Listed here are 7 crystals of space group I4/mmm together with their volume per atom and density. The values come from r2SCAN+D3(BJ)-ATM+SOC calculations run in the unnamed plane-wave code. The column for mean atomic mass needs no calculation, since the formula determines it.

| crystal | volume per atom (Å³) | mean atomic mass (u) | density (g/cm³) |
|---|---|---|---|
| KLiO | 19.3 | 21 | 1.8 |
| KCuO | 19.2 | 40 | 3.4 |
| KAgO | 21.5 | 54 | 4.2 |
| Ca2HgSn | 27.2 | 100 | 6.1 |
| Sr2HgSn | 31.8 | 124 | 6.5 |
| NbGe2 | 16.1 | 79 | 8.2 |
| Pt2Si | 15.3 | 139 | 15.1 |

On the whole, the density and the mean atomic mass rise together: a higher density mostly goes with a higher mean atomic mass. The trend does not hold for NbGe2 and Ca2HgSn. Although NbGe2 has a higher density (8.2 g/cm³ versus 6.1 g/cm³), its mean atomic mass is lower, at 79 u compared with 100 u. The lower density of Ca2HgSn comes from the room its atoms occupy: 27.2 Å³ per atom, against 16.1 Å³ for NbGe2. This outweighs their greater mass, because density is mean atomic mass over volume per atom. At 15.1 g/cm³, the density of Pt2Si is the highest in the set. At the other end is KLiO, with 1.8 g/cm³. The mean density is 3.1 g/cm³ among the 3 crystals that contain potassium and 9.0 g/cm³ among those that do not.